**Formation energy, band gap, effective hole mass and volume per atom of crystals that contain strontium**

Calculations with r2SCAN in VASP gave the formation energy, band gap, effective hole mass and volume per atom of 13 crystals that contain strontium. The table below shows the results.

```
crystal               structure  formation energy (eV/atom)  band gap (eV)  hole mass (mₑ)  volume per atom (Å³)
NaSrIn3P4                 P-43m                      -0.427            0.6            0.28                  27.7
SrAsH                       R3m                      -0.879            1.0            0.29                  22.4
SrSiAs2                   I-42d                      -0.753            1.2            0.30                  25.5
BaSrZnP2                 Cmc2_1                      -1.108            0.9            0.38                  27.0
Sr4Se3S                   Pm-3m                      -2.389            2.7            0.48                  30.1
SrS2                     I4/mmm                      -1.529            1.9            0.89                  26.7
Ba2SrHf4SnO12            I4/mmm                      -3.467            3.9            1.14                  14.1
SrTiO3         cubic perovskite                      -3.499            2.3            1.15                  12.0
BaSrTi2O6                 Fm-3m                      -3.466            2.2            1.17                  12.4
SrMgZrSnO6                  I-4                      -2.828            4.0            1.41                  12.7
SrZnO2                     Pnma                      -2.353            2.7            1.65                  13.8
SrPtS2O                    Cmcm                      -1.182            0.5            2.01                  19.8
SrPbO3                   P6_3mc                      -1.679            1.8            2.18                  18.6
```

The volume per atom ranges from 12.0 Å³ for SrTiO3 to 30.1 Å³ for Sr4Se3S. Most crystals with a larger volume per atom also show a higher formation energy. Sr4Se3S and SrAsH are an exception. Sr4Se3S has the larger volume per atom (30.1 Å³ against 22.4 Å³). Yet its formation energy is lower, at -2.389 eV/atom against -0.879 eV/atom.